**Electron affinity and ionisation energy for films with (100) faces**

The table gives electron affinity and ionisation energy for 8 films with (100) faces, calculated with LDA in VASP. The structures had been relaxed beforehand with PBE.

```
crystal         crystal structure    film  electron affinity (eV)  ionisation energy (eV)
LiGeBO4(100)                  I-4  11.4 Å                   4.208                    7.52
Sn2SeS(100)                Pmn2_1   8.2 Å                   4.442                    5.31
AlIn2As3(100)               I-4m2   8.5 Å                   4.308                    5.20
Si2GeC(100)                Pmn2_1   6.9 Å                   4.691                    5.04
CdBiS2Br(100)                C2/m  13.2 Å                   4.631                    5.35
GaInSbAs(100)                Pmm2  19.7 Å                   4.681                    4.76
Sr2ZrTiO6(100)               I4/m  11.4 Å                   3.568                    6.40
Al2SeS(100)                Pmn2_1   7.5 Å                   4.650                    6.10
```

On the whole, the electron affinity is smaller where the ionisation energy is higher. One exception: Al2SeS(100) has a higher ionisation energy than AlIn2As3(100), 6.10 eV against 5.20 eV, but a larger electron affinity, 4.650 eV against 4.308 eV. Of the crystals listed, Si2GeC(100) has the largest electron affinity (4.691 eV). The smallest belongs to Sr2ZrTiO6(100) (3.568 eV).